For 18 crystals that contain zinc, the volume per atom, density and formation energy were computed with UPET using PET-OMat-S. The values are collected in the table below. Only the mean atomic mass is independent of the calculations. It is obtained from the formula of each crystal.

```
crystal               volume per atom (Å³)  mean atomic mass (u)  density (g/cm³)  formation energy (eV/atom)
Ba2ZnBi2 (Ibam)                       39.0                151.60             6.45                      -0.726
ZnPb2Se3 (Immm)                       26.4                119.45             7.50                      -0.468
Zn3HgTe3Se (R3m)                      29.8                107.31             5.97                      -0.399
HfZnGa (P-62m)                        17.2                104.53            10.10                      -0.263
ZnCdSn2PbSe5 (Cm)                     26.5                101.73             6.36                      -0.457
Y2ZnSe4 (spinel)                      27.4                 79.87             4.84                      -1.523
Zn5TeSe3S (Imm2)                      24.0                 72.35             5.00                      -0.662
ZnCdSeS (I2_12_12_1)                  24.7                 72.21             4.85                      -0.687
Na4Zn3HgAs4 (I-42m)                   21.9                 65.70             4.98                      -0.336
Zn3HgS4 (P-43m)                       21.7                 65.62             5.01                      -0.629
Zn2Cd3S5 (R3m)                        23.7                 62.83             4.40                      -0.686
ZnSnS2 (P-4m2)                        26.5                 62.05             3.89                      -0.413
Zn3Cd2S5 (R3m)                        22.5                 58.13             4.29                      -0.721
Zn4SeS3 (Pmm2)                        21.0                 54.58             4.31                      -0.787
ZnS (P3m1)                            20.2                 48.72             4.00                      -0.820
Mg2ZnP2 (I4/mmm)                      21.3                 35.19             2.74                      -0.354
ZnAl2GeN4 (Pm)                        11.2                 31.00             4.59                      -0.807
ZnAl6SiN8 (Pm)                        10.6                 22.96             3.59                      -1.294
```

At the upper end of the volume per atom values stands Ba2ZnBi2 with 39.0 Å³. The lower end is held by ZnAl6SiN8, with 10.6 Å³. Broadly speaking, mean atomic mass and volume per atom move together: the crystals whose mean atomic mass is higher mostly show a larger volume per atom. A comparison of HfZnGa with ZnSnS2 runs the other way. With 104.53 u against 62.05 u, the mean atomic mass of HfZnGa is higher, while its volume per atom, 17.2 Å³ against 26.5 Å³, is smaller.